### Crystals of space group P3m1: band gap and lattice parameter c

Each of the 7 crystals of space group P3m1 in the table was calculated with rMS-RPBEl in VASP, and the table gives the resulting band gap and lattice parameter c.

```
crystal	band gap (eV)	c (Å)
InBN2	0.80	5.229
MgHgS2	0.99	6.701
ScBN2	2.36	4.990
MgCdS2	2.36	6.689
MgZnS2	2.81	6.451
GaBN2	3.39	4.804
AlBN2	4.57	4.683
```

On the whole, band gap and lattice parameter c move in opposite directions here: where the band gap is larger, the lattice parameter c is mostly smaller. The comparison of MgCdS2 with InBN2 runs against the tendency: the band gap of MgCdS2 is larger (2.36 eV against 0.80 eV), whereas its lattice parameter c is larger (6.689 Å against 5.229 Å). The lattice parameter c rises steadily along MgZnS2 6.451 Å, MgCdS2 6.689 Å, MgHgS2 6.701 Å, a series in which one element moves down its group of the periodic table. The lattice parameter c ranges from 4.683 Å for AlBN2 to 6.701 Å for MgHgS2. Averaged over the 3 crystals that contain sulfur, the lattice parameter c is 6.614 Å, while the remaining crystals average 4.926 Å.